For 15 films with (010) faces I calculated the mean nearest-neighbour distance and density of states near the Fermi level with PBE, using VASP. The results are in the table.

```
crystal         crystal structure                     film  mean nearest-neighbour distance (Å)  DOS within 0.2 eV of the Fermi level (states/eV per atom)
WMoSi4(010)                P2_1/m                    4.6 Å                                2.540                                                       0.66
AgMo4(010)                   Fmmm                    6.6 Å                                2.659                                                       0.94
CoNiSi2(010)               Pmc2_1                   11.6 Å                                2.257                                                       0.51
NiSb2(010)                   Pnnm                    9.6 Å                                2.519                                                       0.55
CoAuSi2(010)               Pmc2_1                   12.0 Å                                2.334                                                       0.58
BaSrMg2(010)                    –   8 Å, Ba at the surface                                3.290                                                       0.98
TiMo(010)                       –  12 Å, Ti at the surface                                2.679                                                       1.23
TiNbO4(010)                  Cmmm                    3.4 Å                                1.954                                                       0.51
HfTiVN3(010)                 Imm2                    6.5 Å                                2.073                                                       0.54
NbWMo(010)                   Fmm2                    9.1 Å                                2.724                                                       0.86
Ni2SiGe(010)               Pmn2_1                   16.2 Å                                2.328                                                       0.45
RhSi(010)                  P2_1/c                    4.6 Å                                2.377                                                       0.44
Ta3CN2(010)                  Ama2                   13.6 Å                                2.065                                                       0.38
Li3Mg2(010)                  C2/m                    9.6 Å                                2.892                                                       0.49
Ba4Al2SbP(010)                  –   10 Å, P at the surface                                3.039                                                       0.86
```

As a rule in this table, a larger mean nearest-neighbour distance goes together with a higher density of states near the Fermi level. I note Li3Mg2(010) against CoAuSi2(010) as an exception: the mean nearest-neighbour distance is 2.892 Å vs. 2.334 Å, so the mean nearest-neighbour distance of Li3Mg2(010) is larger, while its density of states near the Fermi level, 0.49 states/eV per atom, is lower than the 0.58 states/eV per atom I get for CoAuSi2(010). I see the same break in the pattern for RhSi(010) compared with HfTiVN3(010). RhSi(010) has a larger mean nearest-neighbour distance, 2.377 Å to 2.073 Å, while its density of states near the Fermi level (0.44 states/eV per atom) is lower than that of HfTiVN3(010) (0.54 states/eV per atom). Similar mean nearest-neighbour distance does not mean similar density of states near the Fermi level here: TiMo(010) (2.679 Å, 1.23 states/eV per atom) and NbWMo(010) (2.724 Å, 0.86 states/eV per atom). The density of states near the Fermi level ranges from 0.38 states/eV per atom for Ta3CN2(010) to 1.23 states/eV per atom for TiMo(010).